Crystals that contain oxygen: volume per atom, density and minimum direct gap

The table lists volume per atom, density and minimum direct gap for 13 crystals that contain oxygen. All values were calculated with BLYP in Quantum ESPRESSO.

| crystal | structure | volume per atom (Å³) | density (g/cm³) | minimum direct gap (eV) |
|---|---|---|---|---|
| GaInCu2O4 | P-3m1 | 13.26 | 5.9 | 0.79 |
| YNbO4 | P-4m2 | 12.15 | 5.6 | 2.01 |
| AlGaCu2O4 | P-3m1 | 11.20 | 5.3 | 1.89 |
| ZnO | wurtzite | 12.67 | 5.3 | 0.80 |
| ZnO | zinc blende | 12.68 | 5.3 | 0.70 |
| ZnO | P4_2/mnm | 13.27 | 5.1 | 0.82 |
| ScGaCu2O4 | P-3m1 | 12.67 | 5.0 | 1.26 |
| Mg2HfTiO6 | Fm-3m | 12.70 | 4.9 | 1.18 |
| TiGeO4 | Cmmm | 10.56 | 4.8 | 1.17 |
| YCuO2 | P6_3/mmc | 16.15 | 4.7 | 2.71 |
| YAl3O6 | R3 | 10.20 | 4.3 | 4.97 |
| Al2O3 | R-3c | 8.97 | 3.8 | 5.78 |
| SiO2 | P6_322 | 16.68 | 2.0 | 5.43 |

Minimum direct gap spans from 0.70 eV for ZnO (zinc blende) to 5.78 eV for Al2O3. So Al2O3 has the largest minimum direct gap and ZnO (zinc blende) the smallest minimum direct gap. In most cases, the minimum direct gap is smaller when the density is higher. This is a tendency, not a law. One exception is YNbO4 compared with ZnO (P4_2/mnm). The density of YNbO4 is higher (5.6 g/cm³ against 5.1 g/cm³). Its minimum direct gap, 2.01 eV, is still larger than the 0.82 eV of ZnO (P4_2/mnm).